A table of 11 point defects in crystals that contain cadmium is given below, with the change in volume per atom, maximum gap near the Fermi level and distance to the site's neighbours of each. These quantities were computed with PBE, and Quantum ESPRESSO was used for the calculations.

| crystal | crystal structure | defect | change in volume (%) | max. gap near the Fermi level (eV) | mean distance to neighbours (Å) |
|---|---|---|---|---|---|
| BaCdSbF | P4/nmm | 12.5% Te | 0.51 | 0.265 | 3.08 |
| Al2CdTe4 | I-4 | In-doped, cell of 35 atoms | 1.14 | 1.211 | 2.98 |
| CdS | wurtzite | 5.56% Br | 2.48 | 1.052 | 2.91 |
| MgCd2Te2Se | P3m1 | Bi-doped, cell of 24 atoms | 2.41 | 0.303 | 2.88 |
| ZnCdTe2 | P-4m2 | Ga-doped, cell of 32 atoms | 0.08 | 0.519 | 2.80 |
| Cd4Te3Se | P3m1 | S-doped, cell of 32 atoms | -2.04 | 0.280 | 2.63 |
| ZnCdTeSe | P3m1 | P-doped, cell of 36 atoms | -2.32 | 0.204 | 2.39 |
| MgZn2CdO4 | Pm | 12.5% F | 3.30 | 0.451 | 2.24 |
| AlInCdO4 | R3m | Sn-doped, cell of 28 atoms | 4.09 | 0.658 | 2.06 |
| Zn3CdO4 | P3m1 | Li-doped, cell of 32 atoms | -1.30 | 0.599 | 2.03 |
| MgZn4CdO6 | P3m1 | Ga-doped, cell of 36 atoms | 0.29 | 0.324 | 1.91 |

No clear relation between distance to the site's neighbours and change in volume per atom can be seen in this table. The largest distance to the site's neighbours in the table is found for BaCdSbF with 12.5% Te (3.08 Å), and the smallest distance to the site's neighbours for Ga-doped MgZn4CdO6 (1.91 Å).